So we have 10 crystals that contain vanadium. For each, the table shows the volume per atom and elastic constant C44, calculated with SevenNet-0. The code was SevenNet.

```
crystal,volume per atom (Å³),C44 (GPa)
Ti3VC4 (Pm-3m),9.893,119
TaVC (P3m1),12.853,64
CaV2PbO6 (P4/mmm),11.824,64
VW2N3 (P-6m2),9.957,53
HfVNiSi2 (I-4m2),14.575,52
Ta3V7Ge6 (P-62m),14.840,43
V6SnPb (Pm-3),15.539,35
V4FeS8 (F-43m),17.006,34
Ti4V2CN (P-3m1),13.350,28
Zr2V (P-6m2),20.207,17
```

The volume per atom runs from 9.893 Å³ for Ti3VC4 up to 20.207 Å³ for Zr2V. The volume per atom and the elastic constant C44 mostly pull in opposite directions. The crystals with the larger volume per atom tend to have the lower elastic constant C44. Here's an exception. The volume per atom of Ta3V7Ge6, 14.840 Å³, is larger than the 13.350 Å³ of Ti4V2CN. Even so, the elastic constant C44 of Ta3V7Ge6 is higher: 43 GPa, where Ti4V2CN has 28 GPa. Now group them. Crystals that contain carbon: 3 of them, mean volume per atom 12.032 Å³. All the others: mean volume per atom 14.850 Å³.